For 10 crystals of space group P4/mmm, longitudinal speed of sound, volume per atom and transverse speed of sound were computed at the PET-OMat-S level using UPET and are summarized in the table.

| crystal | longitudinal speed of sound (km/s) | volume per atom (Å³) | transverse speed of sound (km/s) |
|---|---|---|---|
| MoTe2O9 | 8.16 | 13.949 | 5.1 |
| Al4GaCo5 | 6.66 | 11.663 | 3.7 |
| TiMoN2 | 7.35 | 9.857 | 3.4 |
| TaWC2 | 6.15 | 10.865 | 3.3 |
| Al3PtRu2 | 5.75 | 13.847 | 3.1 |
| Ti2TaRu3 | 5.63 | 15.060 | 2.9 |
| FeCoNiPt | 5.02 | 12.390 | 2.7 |
| Ti2CuIr | 4.94 | 14.723 | 2.4 |
| HgPbSeS | 3.06 | 25.936 | 1.6 |
| Cu2AuSn | 3.39 | 16.162 | 1.3 |

The volume per atom ranges from 9.857 Å³ for TiMoN2 to 25.936 Å³ for HgPbSeS. The data show a general trend of longitudinal speed of sound falling with increasing volume per atom. For MoTe2O9 and TaWC2 the trend does not hold: MoTe2O9 has the larger volume per atom (13.949 Å³, 10.865 Å³ for TaWC2), and its longitudinal speed of sound of 8.16 km/s is higher than the 6.15 km/s of TaWC2. Despite similar volume per atom (13.949 Å³ for MoTe2O9, 13.847 Å³ for Al3PtRu2), the longitudinal speed of sound differs markedly: 8.16 km/s against 5.75 km/s.